### Crystals of space group Imm2: volume per atom and density

The table below lists the volume per atom and density of 7 crystals of space group Imm2, as calculated with MACE-MPA-0 in MACE.

| crystal | volume per atom (Å³) | density (g/cm³) |
|---|---|---|
| BaSi6N8 | 12.281 | 3.8 |
| Si3GeSn2 | 25.391 | 4.3 |
| FeCoPt | 13.164 | 13.0 |
| HfNbSiO6 | 9.767 | 7.5 |
| ScGa2InSe6 | 26.437 | 4.9 |
| Mn2PbTe2Se | 34.351 | 5.2 |
| Ag3Sn | 19.732 | 9.3 |

Within this set, the largest volume per atom belongs to Mn2PbTe2Se (34.351 Å³), while the smallest volume per atom is found for HfNbSiO6 (9.767 Å³). Comparing the density with the volume per atom across the table reveals no consistent pattern. Two quantities determine the density: the mean atomic mass and the volume per atom. The former divided by the latter, in u and Å³, and multiplied by 1.6605, gives the density in g/cm³. The mean volume per atom is 15.813 Å³ among the 3 crystals that contain silicon and 23.421 Å³ among those that do not.